### Values of volume per atom and density of states near the Fermi level for crystals of space group Amm2

Below are 16 crystals of space group Amm2 with their volume per atom and density of states near the Fermi level. All values were calculated with HSE06 using the unnamed code.

| crystal | volume per atom (Å³) | DOS within 0.2 eV of the Fermi level (states/eV per atom) |
|---|---|---|
| Al3CoNiCu | 12.40 | 0.319 |
| ZrVW2N2 | 12.52 | 0.416 |
| Ta2Co4Si3Ge | 12.59 | 0.322 |
| ZrTiW2N2 | 12.95 | 0.532 |
| ZrW2MoN2 | 12.98 | 0.364 |
| Al3NiCuRh | 13.15 | 0.263 |
| ZrNbW2N2 | 13.32 | 0.450 |
| Al3NiCuPt | 13.48 | 0.218 |
| NiCu2Sn | 13.67 | 0.310 |
| TiAl4Mo | 15.25 | 0.291 |
| Ti2Pd3WGe3 | 15.26 | 0.469 |
| Ti2Pd3MoGe3 | 15.28 | 0.482 |
| Ti2TaPd3Ge3 | 15.50 | 0.328 |
| TiTaAl4 | 15.78 | 0.327 |
| TiNbAl4 | 15.80 | 0.318 |
| Cu2AuSn | 16.18 | 0.220 |

Knowing the volume per atom of a crystal here doesn't tell you much about its density of states near the Fermi level. TiAl4Mo and Ti2Pd3MoGe3 nearly match in volume per atom (15.25 Å³ and 15.28 Å³), while their values of density of states near the Fermi level, 0.291 states/eV per atom and 0.482 states/eV per atom, are clearly apart. Keep in mind that these results say nothing about whether each crystal can be made. Some are known only from calculations.